The following table covers 8 crystals of space group C2/m that contain sulfur. It shows their calculated band gaps, obtained with LDA in FLEUR. The atomic positions and cell shapes had already been relaxed with r2SCAN+D3(BJ). The present calculations start from those structures. One column needs no calculation at all. The mean atomic mass comes straight from the chemical formula.

```json
[
  {"crystal": "HfSeS", "mean atomic mass (u)": 96.51, "band gap (eV)": 0.418},
  {"crystal": "AgAuS2", "mean atomic mass (u)": 92.24, "band gap (eV)": 0.000},
  {"crystal": "InS", "mean atomic mass (u)": 73.44, "band gap (eV)": 0.967},
  {"crystal": "Sn3Se2S4", "mean atomic mass (u)": 71.37, "band gap (eV)": 0.684},
  {"crystal": "Sb2S3", "mean atomic mass (u)": 67.94, "band gap (eV)": 0.959},
  {"crystal": "ZrSeS", "mean atomic mass (u)": 67.42, "band gap (eV)": 0.505},
  {"crystal": "ZrSn2S6", "mean atomic mass (u)": 57.89, "band gap (eV)": 0.484},
  {"crystal": "NbSnS4", "mean atomic mass (u)": 56.64, "band gap (eV)": 0.000}
]
```

Put the band gap column next to the mean atomic mass column and no pattern appears. In this set there is no clear link between them.